Below are 20 films with (11-20) faces that contain tin with their band gap and mean nearest-neighbour distance. The values come from calculations with r2SCAN, run in VASP 6.6.1.

```json
[
  {"crystal": "MgSnPbSe3(11-20)", "crystal structure": "P3m1", "film": "4.1 Å", "band gap (eV)": 2.24, "mean nearest-neighbour distance (Å)": 2.6807},
  {"crystal": "SnPb4TeS4(11-20)", "crystal structure": "R3m", "film": "4.2 Å", "band gap (eV)": 1.60, "mean nearest-neighbour distance (Å)": 2.7243},
  {"crystal": "GeSnSeS(11-20)", "crystal structure": "R3m", "film": "4.0 Å", "band gap (eV)": 1.35, "mean nearest-neighbour distance (Å)": 2.5400},
  {"crystal": "Sn3TeSeS(11-20)", "crystal structure": "P3m1", "film": "4.2 Å", "band gap (eV)": 1.34, "mean nearest-neighbour distance (Å)": 2.7289},
  {"crystal": "Sn3TeSe2(11-20)", "crystal structure": "P-3m1", "film": "4.4 Å", "band gap (eV)": 1.30, "mean nearest-neighbour distance (Å)": 2.7850},
  {"crystal": "CdSnPbTe3(11-20)", "crystal structure": "P3m1", "film": "4.4 Å", "band gap (eV)": 1.21, "mean nearest-neighbour distance (Å)": 2.9092},
  {"crystal": "Si2GeSnC2(11-20)", "crystal structure": "P3m1", "film": "3.5 Å", "band gap (eV)": 1.12, "mean nearest-neighbour distance (Å)": 1.9260},
  {"crystal": "SnPb2Se3(11-20)", "crystal structure": "P-3m1", "film": "8.6 Å", "band gap (eV)": 1.06, "mean nearest-neighbour distance (Å)": 2.8081},
  {"crystal": "Ge4SnTe4Se(11-20)", "crystal structure": "R3m", "film": "4.2 Å", "band gap (eV)": 1.01, "mean nearest-neighbour distance (Å)": 2.7319},
  {"crystal": "SnPb2Te2Se(11-20)", "crystal structure": "P-3m1", "film": "8.9 Å", "band gap (eV)": 0.95, "mean nearest-neighbour distance (Å)": 2.9170},
  {"crystal": "Ge2SnTe2Se(11-20)", "crystal structure": "P3m1", "film": "8.4 Å", "band gap (eV)": 0.94, "mean nearest-neighbour distance (Å)": 2.7158},
  {"crystal": "Sn3Te2Se(11-20)", "crystal structure": "P-3m1", "film": "8.7 Å", "band gap (eV)": 0.84, "mean nearest-neighbour distance (Å)": 2.8661},
  {"crystal": "Sn2SbBr(11-20)", "crystal structure": "P-6m2", "film": "4.3 Å", "band gap (eV)": 0.56, "mean nearest-neighbour distance (Å)": 2.9115},
  {"crystal": "Cu2AgSn(11-20)", "crystal structure": "P-6m2", "film": "8.1 Å", "band gap (eV)": 0.00, "mean nearest-neighbour distance (Å)": 2.5288},
  {"crystal": "CuAuSnBi(11-20)", "crystal structure": "P3m1", "film": "4.4 Å", "band gap (eV)": 0.00, "mean nearest-neighbour distance (Å)": 2.5877},
  {"crystal": "SnC(11-20)", "crystal structure": "R-3m", "film": "3.5 Å", "band gap (eV)": 0.00, "mean nearest-neighbour distance (Å)": 1.7787},
  {"crystal": "InAgSn(11-20)", "crystal structure": "P3m1", "film": "8.7 Å", "band gap (eV)": 0.00, "mean nearest-neighbour distance (Å)": 2.8339},
  {"crystal": "BaSn5(11-20)", "crystal structure": "P6/mmm", "film": "8.0 Å", "band gap (eV)": 0.00, "mean nearest-neighbour distance (Å)": 3.1597},
  {"crystal": "Ge3Sn2C(11-20)", "crystal structure": "P3m1", "film": "5.9 Å", "band gap (eV)": 0.00, "mean nearest-neighbour distance (Å)": 2.2628},
  {"crystal": "CdSnAs2(11-20)", "crystal structure": "R-3m", "film": "8.0 Å", "band gap (eV)": 0.00, "mean nearest-neighbour distance (Å)": 2.7018}
]
```

The band gap and the mean nearest-neighbour distance show no clear relation here.